For this report, 15 crystals that contain mercury were studied. Their Debye temperature, mean nearest-neighbour distance and maximum zone-centre phonon frequency without LO shift, as calculated with MACE-MPA-0 in MACE 0.3.16, are shown in the table.

| crystal | structure | elastic Debye temperature (K) | mean nearest-neighbour distance (Å) | max. phonon at Γ, no LO shift (cm⁻¹) |
|---|---|---|---|---|
| CdHgC2O6 | R-3 | 260.7 | 1.514 | 1330 |
| Mg5HgO6 | P2/m | 546.7 | 2.128 | 577 |
| Ba2ZnHgO4 | P2 | 208.3 | 2.163 | 571 |
| Zn2HgO3 | C2 | 271.1 | 2.053 | 472 |
| Al4FeHgS8 | F-43m | 365.9 | 2.403 | 419 |
| Cu2HgSiSe4 | I-42m | 216.5 | 2.410 | 365 |
| SrHgPCl | Pmm2 | 148.9 | 2.719 | 327 |
| Zn3HgSe2S2 | Cm | 235.0 | 2.429 | 293 |
| Hg3P2 | Ia-3 | 106.2 | 2.573 | 280 |
| ZnHgTeS | P-4m2 | 157.8 | 2.568 | 248 |
| Hg5Se2S3 | R3m | 149.9 | 2.623 | 248 |
| MgHgTe2 | P6_3mc | 156.6 | 2.838 | 244 |
| Mg2In2HgBi | Pm | 100.2 | 3.103 | 176 |
| ZnCd2HgTe4 | Pm | 156.5 | 2.787 | 154 |
| Y4CdAgHg2 | R-3m | 207.2 | 3.173 | 121 |

Among these crystals, the Debye temperature is highest for Mg5HgO6 (546.7 K) and lowest for Mg2In2HgBi (100.2 K). The Debye temperature and the mean nearest-neighbour distance tend to move in opposite directions, so a higher Debye temperature usually comes with a smaller mean nearest-neighbour distance. Y4CdAgHg2 departs from this tendency: its Debye temperature is higher than that of Hg3P2 (207.2 K against 106.2 K), yet its mean nearest-neighbour distance is larger (3.173 Å against 2.573 Å). With 208.3 K and 207.2 K, Ba2ZnHgO4 and Y4CdAgHg2 are very close in Debye temperature. Their mean nearest-neighbour distance, however, is 2.163 Å for Ba2ZnHgO4 and 3.173 Å for Y4CdAgHg2. For the crystals that contain oxygen, 4 in total, the mean Debye temperature is 321.7 K. For the rest it is 181.9 K.